**Computed elastic constant C13 and formation energy of crystals of space group P3m1**

This memo covers 11 crystals of space group P3m1. For each one the table gives elastic constant C13 and formation energy, as calculated with PBEsol in the unnamed plane-wave code.

```
crystal,C13 (GPa),formation energy (eV/atom)
ScAgS2,64.84,-1.26
NbVCO,142.59,-1.20
Hf2NbC2N,167.26,-1.15
Zn5HgTe5S,30.95,-0.37
Pb4TeSe2S,16.10,-0.34
Hg4TeSe3,33.78,-0.18
Hg4TeSe2S,35.14,-0.16
In3Sb2P,28.69,-0.07
Zr2TaSiC4,121.96,-0.03
HfTa2SiC4,151.78,-0.01
Ge3Sn2C,35.96,0.41
```

There is no obvious pattern connecting formation energy with elastic constant C13 in the table.